The table lists the lattice thermal conductivity at 300 K, density, band gap and formation energy of 13 crystals that contain arsenic, calculated with r2SCAN in the unnamed code. Whether every crystal listed here can be synthesised was not established by the calculations. Some are known only as hypothetical structures.

```
crystal             lattice thermal conductivity at 300 K (W/(m K))  density (g/cm³)  band gap (eV)  formation energy (eV/atom)
Ga2SbAs (P3m1)                                                18.62              5.4            0.0                      -0.293
In7Sb3As4 (R3m)                                               10.17              5.6            0.0                      -0.299
Ga6Sb2AsP3 (P3m1)                                             20.33              4.9            0.0                      -0.343
Ga4In3As7 (R3m)                                               16.07              5.4            0.2                      -0.396
GaIn2As3 (I-4m2)                                              17.08              5.5            0.2                      -0.395
Ga2In4As3P3 (P3m1)                                            17.34              5.0            0.4                      -0.383
Zn2GeSnAs4 (I-4)                                              15.71              5.4            0.5                      -0.243
Al2GaIn2As5 (R3m)                                             19.19              4.8            0.6                      -0.474
Al3GaInAs5 (R3m)                                              24.72              4.4            0.9                      -0.530
Al7Sb3As4 (R3m)                                               35.09              4.0            1.0                      -0.434
Ga6As5P (P3m1)                                                31.64              5.1            1.0                      -0.451
Al5SbAs4 (Imm2)                                               46.60              3.8            1.2                      -0.542
Al2In2As3P (Amm2)                                             22.66              4.5            1.4                      -0.508
```

In general, the density was lower where the lattice thermal conductivity at 300 K was higher. Against this, Ga6As5P had a higher lattice thermal conductivity at 300 K than Al2GaIn2As5 (31.64 W/(m K) and 19.19 W/(m K)), while its density was higher (5.1 g/cm³ and 4.8 g/cm³). The highest lattice thermal conductivity at 300 K in the table belonged to Al5SbAs4 (46.60 W/(m K)), the lowest to In7Sb3As4 (10.17 W/(m K)). Averaged over the 5 crystals that contain aluminium, the lattice thermal conductivity at 300 K was 29.65 W/(m K), against 18.37 W/(m K) for the rest.